## Crystals of space group F-43m: density, mean nearest-neighbour distance and density of states near the Fermi level

Calculations with r2SCAN in VASP give the density, mean nearest-neighbour distance and density of states near the Fermi level of the 17 crystals of space group F-43m shown in the table. Mean atomic masses derive from the formulas, not from the calculations.

| crystal | density (g/cm³) | mean atomic mass (u) | mean nearest-neighbour distance (Å) | DOS within 0.2 eV of the Fermi level (states/eV per atom) |
|---|---|---|---|---|
| SrZrVPbO6 | 6.9 | 53.3 | 2.12 | 0.34 |
| BaNaNbBiO6 | 6.3 | 55.8 | 2.20 | 0.17 |
| AlNiCuAg | 8.1 | 64.3 | 2.58 | 0.40 |
| CsHgMoS4 | 2.7 | 79.7 | 2.60 | 0.58 |
| Ag8S | 8.1 | 99.4 | 2.65 | 0.16 |
| MnNiRhSn | 9.5 | 83.8 | 2.67 | 0.71 |
| ZrInFeCo | 8.9 | 80.2 | 2.69 | 0.22 |
| Cu2AgSn | 9.2 | 88.4 | 2.74 | 0.21 |
| Mg2GaPt | 8.1 | 78.4 | 2.75 | 0.25 |
| InNiAgAu | 12.1 | 119.6 | 2.77 | 0.42 |
| Zn2AuGe | 9.9 | 100.1 | 2.79 | 0.45 |
| HfTiW4 | 15.2 | 160.3 | 2.80 | 0.38 |
| CuAgPdBi | 11.2 | 121.7 | 2.86 | 0.28 |
| Mg2InPd | 6.1 | 67.5 | 2.87 | 0.23 |
| Li2AuBi | 9.1 | 105.0 | 2.92 | 0.11 |
| LiCdAuSn | 9.4 | 108.8 | 2.92 | 0.23 |
| Mg2CdPb | 6.3 | 92.1 | 3.17 | 0.37 |

Li2AuBi has the lowest density of states near the Fermi level (0.11 states/eV per atom), and MnNiRhSn the highest (0.71 states/eV per atom). Here density gives no clear indication of density of states near the Fermi level. The mean density of states near the Fermi level is 0.51 states/eV per atom for the 3 crystals that contain nickel and 0.28 states/eV per atom for the remainder. Calculations of this kind do not show whether all of these crystals can be made, and some exist only on paper.